## Crystals of space group Pnma: formation energy and volume per atom

Calculation setup: PBE, code VASP 6.6.1. The table gives formation energy and volume per atom for 8 crystals of space group Pnma. Unlike the other columns, mean atomic mass follows from the formula and was not calculated.

```
crystal	formation energy (eV/atom)	volume per atom (Å³)	mean atomic mass (u)
NbAsO5	-1.952	16.3	35.4
MnP	-0.649	11.9	43.0
TaNiB2	-0.635	9.6	65.3
Dy3FeGe2	-0.627	22.3	114.8
YCoSn	-0.501	20.4	88.8
CrNi3Ge2	-0.211	12.7	62.2
TbNiCu5	-0.163	14.3	76.5
FeSi3Ge	0.138	15.3	42.5
```

Sorted by mean atomic mass, the formation energy values are scattered without a clear pattern. Of all entries, FeSi3Ge has the highest formation energy, at 0.138 eV/atom. NbAsO5 has the lowest, at -1.952 eV/atom. Splitting the table, the 3 crystals that contain germanium average -0.233 eV/atom in formation energy, against -0.780 eV/atom for all others.